**In-plane Young's modulus and mean nearest-neighbour distance for a set of single layers that contain sulfur: calculated values**

The following table contains 8 single layers that contain sulfur. For each, the in-plane Young's modulus and mean nearest-neighbour distance were computed with LDA in GPAW 26.7.0.

| crystal | in-plane Young's modulus (N/m) | mean nearest-neighbour distance (Å) |
|---|---|---|
| HfS2 | 84 | 2.51 |
| GeBi2Te3S | 81 | 2.88 |
| Sc2GeS4 | 131 | 2.47 |
| Sb2S3 | 76 | 2.67 |
| MoS2 | 138 | 2.38 |
| GeSb2S4 | 101 | 2.61 |
| ReSeS | 144 | 2.41 |
| InS | 29 | 2.49 |

No crystal in the table exceeds the in-plane Young's modulus of ReSeS, which is 144 N/m, and none falls below that of InS, which is 29 N/m. As a rule, the crystals whose in-plane Young's modulus is higher are those whose mean nearest-neighbour distance is smaller. The tendency is not without exceptions. Not every pair follows the trend, however. GeBi2Te3S has a higher in-plane Young's modulus than InS, with 81 N/m compared with 29 N/m, but its mean nearest-neighbour distance of 2.88 Å is larger than the 2.49 Å of InS.